All the values in the table below come from calculations, not measurements: PBE in VASP was used to work out the lattice parameter a and lattice parameter b of 10 crystals of space group P2_12_12_1.

<table>
<tr><th>crystal</th><th>a (Å)</th><th>b (Å)</th></tr>
<tr><td>AlH3Se3</td><td>6.978</td><td>6.98</td></tr>
<tr><td>SrGePbO4</td><td>6.090</td><td>7.42</td></tr>
<tr><td>PdAsBr</td><td>6.067</td><td>6.37</td></tr>
<tr><td>BaMnAs</td><td>6.195</td><td>6.83</td></tr>
<tr><td>Mn3IrSi</td><td>6.413</td><td>6.41</td></tr>
<tr><td>Rb2VAs</td><td>6.030</td><td>8.12</td></tr>
<tr><td>Ag2Se</td><td>4.528</td><td>7.08</td></tr>
<tr><td>SrCoGe</td><td>6.432</td><td>6.44</td></tr>
<tr><td>TeO2</td><td>4.476</td><td>5.11</td></tr>
<tr><td>Mn3IrGe</td><td>6.522</td><td>6.56</td></tr>
</table>

Of the crystals in the table, Rb2VAs has the largest lattice parameter b, at 8.12 Å, and TeO2 has the smallest, at 5.11 Å. Knowing the lattice parameter a of a crystal in this table tells us little about its lattice parameter b. Two crystals can share nearly the same lattice parameter a and still differ in lattice parameter b: Ag2Se has 4.528 Å and 7.08 Å, while TeO2 has 4.476 Å and 5.11 Å.